Computed values for crystals that contain magnesium: mean nearest-neighbour distance, elastic constant C44 and Young's modulus

This table covers 14 crystals that contain magnesium. For each, the mean nearest-neighbour distance, elastic constant C44 and Young's modulus were computed with PBEsol. The unnamed code was used.

| crystal | structure | mean nearest-neighbour distance (Å) | C44 (GPa) | Young's modulus (GPa) |
|---|---|---|---|---|
| Mg2Zn2CdS5 | R3m | 2.377 | 18 | 60 |
| MgAu | CsCl type | 2.821 | 58 | 86 |
| MgZr2N3Cl | P4/mmm | 2.213 | 28 | 196 |
| Mg4Si3SnN8 | P3m1 | 1.827 | 58 | 188 |
| Mg2Ni3B | R-3m | 2.309 | 64 | 212 |
| MgCdSe2 | P-3m1 | 2.772 | 14 | 59 |
| MgZn3Se4 | P3m1 | 2.453 | 18 | 62 |
| MgMnC2O6 | R-3 | 1.459 | 45 | 139 |
| Mg2GaAgTe4 | I-42m | 2.685 | 18 | 37 |
| NaMg2AlTe4 | I-42m | 2.711 | 14 | 24 |
| MgCu3Se2S2 | P3m1 | 2.281 | 11 | 42 |
| MgPb2SeS2 | P-3m1 | 2.832 | 44 | 79 |
| MgHgS2 | P3m1 | 2.478 | 14 | 44 |
| CaMg2Bi2 | P-3m1 | 2.989 | 26 | 59 |

At the top of the range in elastic constant C44 stands Mg2Ni3B, with 64 GPa. At the bottom stands MgCu3Se2S2, with 11 GPa. A tendency is seen between Young's modulus and elastic constant C44. Where the Young's modulus is higher, the elastic constant C44 is mostly higher too. MgZr2N3Cl is an exception. Its Young's modulus is higher than that of MgAu (196 GPa against 86 GPa). Yet its elastic constant C44, 28 GPa, is lower than that of MgAu, 58 GPa.